# Computed net spin moment per atom and work function for films that contain manganese

Here we report calculated net spin moment per atom and work function for 9 films that contain manganese. All values come from LDA calculations run in GPAW. The geometries used throughout were relaxed beforehand with PBE, a different method from the one used for the properties.

| crystal | crystal structure | film | net moment per atom (μB) | work function (eV) |
|---|---|---|---|---|
| Mn3CoB4(001) | – | 8 Å, Co at the surface | 0.63 | 5.33 |
| MnTe(11-20) | NiAs type | 4.2 Å | 2.20 | 5.00 |
| KMnS2(001) | C2/c | 9.7 Å | 0.62 | 4.71 |
| MnB(001) | – | 8 Å, Mn at the surface | 0.72 | 5.08 |
| V3Mn2O10(001) | – | 7 Å, Mn at the surface | 0.60 | 5.07 |
| LaMn2Ge2(101) | I4/mmm | 11.4 Å | 0.94 | 4.70 |
| MnTe2(001) | Pa-3 | 12.8 Å | 1.10 | 4.91 |
| ScMnAu4(010) | C2/m | 5.4 Å | 0.77 | 4.37 |
| TiMnSb2(11-20) | P-3m1 | 4.0 Å | 1.07 | 5.12 |

In this table, the net spin moment per atom shows no clear dependence on the work function. The net spin moment per atom ranges from 0.60 μB for V3Mn2O10(001) to 2.20 μB for MnTe(11-20).